Change in volume per atom and distance to the site's neighbours for a set of point defects in crystals that contain oxygen

The table below lists the change in volume per atom and distance to the site's neighbours of 14 point defects in crystals that contain oxygen, all calculated with MACE-MPA-0 in MACE.

| crystal | crystal structure | defect | change in volume (%) | mean distance to neighbours (Å) |
|---|---|---|---|---|
| MgMoO4 | C2/m | W-doped, cell of 24 atoms | 0.18 | 1.82 |
| Al3GaO6 | R3 | Ge-doped, cell of 40 atoms | 0.09 | 1.96 |
| HfSiO4 | I4_1/amd | Pb-doped, cell of 36 atoms | 1.77 | 2.27 |
| TiO2 | Fd-3m | 25% Yb | 15.40 | 2.17 |
| Sr2SnO4 | Cmce | Ga-doped, cell of 28 atoms | -1.52 | 2.03 |
| CuScO2 | P6_3/mmc | S-doped, cell of 32 atoms | 1.36 | 2.15 |
| AlGa3O6 | R3 | Pb-doped, cell of 40 atoms | 4.58 | 2.19 |
| Y2TaNbO8 | C2 | 12.5% N | 1.42 | 1.93 |
| SnO2 | rutile | 3.12% As | 3.97 | 2.43 |
| Mg2Zn5O7 | R3m | Ag-doped, cell of 42 atoms | 1.63 | 2.27 |
| RbLiTa2O6 | Pmm2 | 16.7% F | 3.30 | 2.31 |
| LuTaO4 | C2/c | Sr-doped, cell of 24 atoms | 4.58 | 2.50 |
| TiSi2O6 | C2 | Ga-doped, cell of 36 atoms | -2.97 | 1.83 |
| CdO | wurtzite | La-doped, cell of 36 atoms | 0.87 | 2.31 |

For the distance to the site's neighbours, the extremes are Sr-doped LuTaO4 (2.50 Å) and W-doped MgMoO4 (1.82 Å), the former being the largest and the latter the smallest. There is a tendency, rather than a strict rule, for a larger distance to the site's neighbours to accompany a larger change in volume per atom.

Compare La-doped CdO with TiO2 with 25% Yb. The distance to the site's neighbours is 2.31 Å for La-doped CdO and 2.17 Å for TiO2 with 25% Yb, so La-doped CdO has the larger distance to the site's neighbours, but its change in volume per atom is smaller: 0.87 % against 15.40 %. Another counter-example is given by RbLiTa2O6 with 16.7% F and Pb-doped AlGa3O6. Although RbLiTa2O6 with 16.7% F has a larger distance to the site's neighbours (2.31 Å, against 2.19 Å for Pb-doped AlGa3O6), its change in volume per atom of 3.30 % is smaller than the 4.58 % found for Pb-doped AlGa3O6.